### Crystals that contain hafnium: volume per atom, maximum zone-centre phonon frequency without LO shift and shear modulus

None of the values below were measured. The volume per atom, maximum zone-centre phonon frequency without LO shift and shear modulus of these 11 crystals that contain hafnium were calculated with PET-OMat-S in UPET.

| crystal | volume per atom (Å³) | max. phonon at Γ, no LO shift (cm⁻¹) | shear modulus (GPa) |
|---|---|---|---|
| HfWCN (P3m1) | 11.300 | 723 | 194.20 |
| HfTi6C7 (R-3m) | 10.557 | 705 | 160.61 |
| ZrHf2Cr3N6 (Amm2) | 10.609 | 691 | 112.58 |
| HfTi3AlN3 (P-3m1) | 12.031 | 561 | 124.91 |
| HfVCo4Si4 (Cmmm) | 12.949 | 530 | 84.66 |
| HfNb3N4 (R-3m) | 11.214 | 521 | 90.74 |
| Zr4HfN5 (I4/m) | 12.041 | 480 | 130.38 |
| ZrHf2MoN4 (P3m1) | 11.772 | 468 | 120.27 |
| HfIrSi2 (Pmn2_1) | 15.299 | 371 | 53.89 |
| Hf3Co3SiGe2 (P-62m) | 14.926 | 331 | 81.05 |
| SrHfSb2Te2 (P4mm) | 29.065 | 138 | 22.21 |

Where the maximum zone-centre phonon frequency without LO shift is higher, the volume per atom is mostly smaller. HfVCo4Si4 and ZrHf2MoN4 go against this tendency. HfVCo4Si4 has the higher maximum zone-centre phonon frequency without LO shift (530 cm⁻¹ against 468 cm⁻¹), yet its volume per atom is larger than that of ZrHf2MoN4: 12.949 Å³ compared with 11.772 Å³. Looking at volume per atom alone, SrHfSb2Te2 leads with 29.065 Å³, and HfTi6C7 trails with 10.557 Å³.